This section reports calculated values of the change in volume per atom and distance to the site's neighbours for 7 point defects in crystals that contain indium. All calculations were carried out in UPET at the PET-MAD-S 1.6 level.

| crystal | crystal structure | defect | change in volume (%) | mean distance to neighbours (Å) |
|---|---|---|---|---|
| GaInSbP | Pmm2 | 25% Ge | −3.31 | 2.538 |
| InTe | I4/mmm | 6.25% P, +1% biaxial strain in the (001) plane | −1.23 | 2.829 |
| AlIn2SbAs2 | P3m1 | Cd-doped, cell of 24 atoms | 1.04 | 2.715 |
| CuInS2 | I-42d | 10% Ga | −1.28 | 2.315 |
| AlInP2 | I-42d | Ge-doped, cell of 32 atoms | −1.35 | 2.396 |
| Sr2InPd2 | C2/c | 25% Pb | 0.46 | 2.865 |
| InAs | Cmc2_1 | 12.5% Te, +1.2% biaxial strain in the (11-20) plane | 2.30 | 2.868 |

The change in volume per atom and the distance to the site's neighbours show a broad tendency to go together. Crystals with a larger change in volume per atom mostly also have a larger distance to the site's neighbours. Against this tendency, CuInS2 with 10% Ga has a larger change in volume per atom than GaInSbP with 25% Ge (−1.28 % and −3.31 %) but a smaller distance to the site's neighbours (2.315 Å and 2.538 Å). The crystals InAs with 12.5% Te and CuInS2 with 10% Ga mark the two ends of the range in distance to the site's neighbours, with 2.868 Å and 2.315 Å, respectively.